For 18 crystals of space group P3m1 that contain sulfur, the table gives the density, volume per atom and formation energy as calculated with PBE+D3(BJ) in GPAW.

```
crystal     density (g/cm³)  volume per atom (Å³)  formation energy (eV/atom)
ReW3Se7S                9.5                 19.29                      -0.489
W4Te3S5                 9.0                 19.64                      -0.569
ReMoSe3S                8.1                 18.85                      -0.463
HfReSeS3                7.5                 19.93                      -0.811
Hf4Se3S5                6.8                 22.59                      -1.564
HfMoTeS3                6.8                 20.38                      -0.936
WSnSeS3                 6.6                 20.09                      -0.439
VMoTe2S2                6.4                 20.03                      -0.631
NbVW2S8                 6.1                 17.49                      -1.016
HfSn3Se6S2              6.1                 24.52                      -0.672
ReSn3Se2S6              5.8                 21.24                      -0.220
VMoTeS3                 5.6                 18.27                      -0.790
ReMoSn2S8               5.5                 19.54                      -0.407
TiWMo2S8                5.4                 17.50                      -1.060
NbMo3SeS7               5.3                 17.85                      -1.007
HfTi4Se5S5              5.1                 19.89                      -1.297
Mo2Sn2SeS7              5.1                 19.76                      -0.495
VMoSeS3                 5.1                 17.41                      -0.920
```

The formation energy ranges from -1.564 eV/atom for Hf4Se3S5 to -0.220 eV/atom for ReSn3Se2S6. Sorting by density does not bring the formation energy into any recognisable order for this set. Averaged over the 5 crystals that contain tin, the formation energy is -0.447 eV/atom, compared with -0.889 eV/atom for the rest. ReMoSn2S8 and TiWMo2S8 have nearly the same density (5.5 g/cm³ and 5.4 g/cm³), but clearly different values of formation energy: -0.407 eV/atom and -1.060 eV/atom.